Comparing effective electron mass and band gap among crystals that contain aluminium

For 7 crystals that contain aluminium, we collect here the effective electron mass and band gap as calculated with LAK using VASP.

| crystal | structure | electron mass (mₑ) | band gap (eV) |
|---|---|---|---|
| AlGa2InSb4 | Pmm2 | 0.024 | 0.32 |
| Ga3AlN4 | P-43m | 0.229 | 3.05 |
| AlInO3 | P6_3/mmc | 0.298 | 3.16 |
| BaZrAl2O6 | R32 | 1.394 | 3.53 |
| GaAlN2 | P3m1 | 0.254 | 3.65 |
| La2ScAlO6 | Fm-3m | 0.616 | 3.71 |
| LaYAl2O6 | Imm2 | 0.772 | 4.75 |

Looking down the table, the crystals with a larger effective electron mass mostly show a larger band gap as well. Not every crystal follows this pattern. Compare BaZrAl2O6 and La2ScAlO6, whose effective electron mass values are 1.394 mₑ and 0.616 mₑ, respectively. Although the effective electron mass of BaZrAl2O6 is larger, its band gap (3.53 eV) is smaller than that of La2ScAlO6 (3.71 eV).